## Point defects in crystals that contain carbon, calculated maximum shift of a host atom, outward shift of the neighbours and density of states near the Fermi level

Listed below are 18 point defects in crystals that contain carbon with their maximum shift of a host atom, outward shift of the neighbours and density of states near the Fermi level, as computed with PBE in VASP 6.6.1.

| crystal | crystal structure | defect | max. shift of a host atom (Å) | mean outward shift of neighbours (Å) | DOS within 0.4 eV of the Fermi level (states/eV per atom) |
|---|---|---|---|---|---|
| ZrWC | P3m1 | Zr-on-W antisite, cell of 27 atoms | 0.07 | 0.06 | 0.581 |
| NbC | zinc blende | C vacancy, cell of 31 atoms | 0.07 | -0.01 | 0.543 |
| NbAlWC | P-6m2 | Al vacancy (next to 6 Al and 6 Nb), cell of 31 atoms | 0.08 | -0.01 | 0.485 |
| TaNbC | P3m1 | Ta vacancy, cell of 26 atoms | 0.08 | 0.08 | 0.473 |
| TaMoCN | P3m1 | N vacancy, cell of 35 atoms | 0.09 | 0.06 | 0.387 |
| HfNb3Al2C2 | P3m1 | Nb-on-Hf antisite, cell of 32 atoms | 0.06 | -0.02 | 0.367 |
| TaC | I4/mmm | C vacancy, −1.6% biaxial strain in the (001) plane, cell of 31 atoms | 0.04 | 0.02 | 0.320 |
| ZrTa5C6 | P-3m1 | C vacancy (site 3 of 3), cell of 35 atoms | 0.12 | 0.11 | 0.302 |
| ZrTa4C5 | R-3m | Ta vacancy (site 2 of 2), cell of 29 atoms | 0.09 | 0.07 | 0.282 |
| Hf6AlSiC4 | P-6m2 | Hf vacancy (site 1 of 3), cell of 35 atoms | 0.57 | 0.15 | 0.276 |
| Hf2TaNbC4 | P2/m | Hf-on-Nb antisite, cell of 32 atoms | 0.03 | 0.02 | 0.272 |
| TaWCN | Pmm2 | N vacancy, cell of 31 atoms | 0.03 | 0.01 | 0.236 |
| Hf3CN2 | I4/mmm | Hf vacancy (next to 4 C and 2 N), cell of 29 atoms | 0.11 | 0.07 | 0.228 |
| Ti4C3N | R-3m | Ti vacancy (next to 3 C and 3 N), cell of 31 atoms | 0.10 | 0.07 | 0.219 |
| Hf2CN | P4/mmm | Hf vacancy (next to 4 C and 2 N), cell of 31 atoms | 0.10 | 0.08 | 0.209 |
| Zr4C3N | Pm-3m | C-on-N antisite, cell of 32 atoms | 0.01 | -0.01 | 0.204 |
| ZrHfC2 | P4/mmm | Zr-on-Hf antisite, cell of 32 atoms | 0.01 | 0.01 | 0.149 |
| Si8GeC3 | Cm | Ge-on-C antisite (site 1 of 3), cell of 36 atoms | 0.64 | 0.37 | 0.105 |

In general, the outward shift of the neighbours is larger where the maximum shift of a host atom is larger. The Al vacancy in NbAlWC and the C vacancy in TaC are one exception. The Al vacancy in NbAlWC has the larger maximum shift of a host atom of the two, 0.08 Å compared with 0.04 Å, while its outward shift of the neighbours, -0.01 Å, is smaller than that of the C vacancy in TaC, 0.02 Å.